# Results for nitrogen-doped crystals: substitution energy, change in volume per atom, distance to the site's neighbours and density of states near the Fermi level

The calculations used PBEsol as implemented in the unnamed plane-wave code. They were carried out for 9 nitrogen-doped crystals. The table gives the resulting substitution energy, change in volume per atom, distance to the site's neighbours and density of states near the Fermi level.

```json
[
  {"crystal": "TiFe4Si3", "crystal structure": "P4/mmm", "defect": "N-doped, cell of 32 atoms", "substitution energy (eV)": 3.3, "change in volume (%)": 0.7, "mean distance to neighbours (Å)": 2.3129, "DOS within 0.4 eV of the Fermi level (states/eV per atom)": 0.380},
  {"crystal": "MnB2", "crystal structure": "P6/mmm", "defect": "N-doped, cell of 24 atoms", "substitution energy (eV)": 2.0, "change in volume (%)": 0.7, "mean distance to neighbours (Å)": 1.5812, "DOS within 0.4 eV of the Fermi level (states/eV per atom)": 0.371},
  {"crystal": "SrCuO2", "crystal structure": "P4/mmm", "defect": "N-doped, cell of 32 atoms", "substitution energy (eV)": 4.4, "change in volume (%)": 0.5, "mean distance to neighbours (Å)": 1.8719, "DOS within 0.4 eV of the Fermi level (states/eV per atom)": 0.336},
  {"crystal": "La3AlO", "crystal structure": "Pm-3m", "defect": "N-doped, cell of 40 atoms", "substitution energy (eV)": 2.7, "change in volume (%)": 0.5, "mean distance to neighbours (Å)": 2.4666, "DOS within 0.4 eV of the Fermi level (states/eV per atom)": 0.646},
  {"crystal": "NbVIr2O8", "crystal structure": "Pmmm", "defect": "N-doped, cell of 24 atoms", "substitution energy (eV)": 2.7, "change in volume (%)": 0.1, "mean distance to neighbours (Å)": 1.9411, "DOS within 0.4 eV of the Fermi level (states/eV per atom)": 0.453},
  {"crystal": "Nb4O5", "crystal structure": "P4_2/nmc", "defect": "N-doped, cell of 36 atoms", "substitution energy (eV)": 2.6, "change in volume (%)": -0.2, "mean distance to neighbours (Å)": 2.1160, "DOS within 0.4 eV of the Fermi level (states/eV per atom)": 0.341},
  {"crystal": "V2AlC", "crystal structure": "P6_3/mmc", "defect": "N-doped, cell of 32 atoms", "substitution energy (eV)": -1.4, "change in volume (%)": -0.4, "mean distance to neighbours (Å)": 1.9848, "DOS within 0.4 eV of the Fermi level (states/eV per atom)": 0.551},
  {"crystal": "Ga2CO", "crystal structure": "R3m", "defect": "N-doped, cell of 28 atoms", "substitution energy (eV)": 1.9, "change in volume (%)": -0.7, "mean distance to neighbours (Å)": 1.9775, "DOS within 0.4 eV of the Fermi level (states/eV per atom)": 0.118},
  {"crystal": "ScB2", "crystal structure": "P6/mmm", "defect": "N-doped, cell of 24 atoms", "substitution energy (eV)": 0.3, "change in volume (%)": -2.0, "mean distance to neighbours (Å)": 1.7970, "DOS within 0.4 eV of the Fermi level (states/eV per atom)": 0.279}
]
```

In most pairs of crystals, the one with the larger change in volume per atom also has the higher substitution energy. An exception appears with N-doped MnB2 and N-doped NbVIr2O8. With 0.7 %, N-doped MnB2 has the larger change in volume per atom, while N-doped NbVIr2O8 has 0.1 %. The substitution energy of N-doped MnB2, 2.0 eV, is lower than the 2.7 eV of N-doped NbVIr2O8.

The defect energies assume neutral defects. Atoms added or removed are exchanged with the pure elements.